Crystals that contain copper, calculated degrees of spin polarisation near the Fermi level

Calculated with MS2 in VASP: degrees of spin polarisation near the Fermi level for 14 crystals that contain copper. The input structures are PBEsol relaxed structures. The mean atomic mass column comes from the formula, not from the calculations.

```
crystal            degree of spin polarisation (%)  mean atomic mass (u)
Cu2NCl (P3m1)                                 32.5                 44.14
La2VCuO6 (P4/mmm)                             68.5                 48.83
CoNi2Cu (I-4m2)                               54.8                 59.97
Co3Ni3Cu2 (P-4m2)                             53.6                 60.00
CoCu3 (R-3m)                                  29.5                 62.39
CoCu5 (C2/m)                                  15.4                 62.78
MnGa2Cu (P4/mmm)                              21.4                 64.48
Co3Cu2Ru (Pmmm)                               40.3                 67.49
TiVCd3Cu3 (P4mm)                              31.0                 78.33
CoCuAg2 (Pmm2)                                23.8                 84.55
CoNiCuPt (Pmmm)                               42.7                 94.06
Cu2PtRh (P4/mmm)                              37.2                106.27
V2Cu3Ir3 (P-4m2)                              63.0                108.65
TiVCu3Pb3 (P4mm)                              38.3                113.88
```

La2VCuO6 has the highest degree of spin polarisation near the Fermi level at 68.5 %. CoCu5 has the lowest degree of spin polarisation near the Fermi level at 15.4 %. Mean atomic mass and degree of spin polarisation near the Fermi level are not clearly related here. Degree of spin polarisation near the Fermi level averages 50.2 % over the 4 crystals that contain vanadium and 35.1 % over the remaining ones.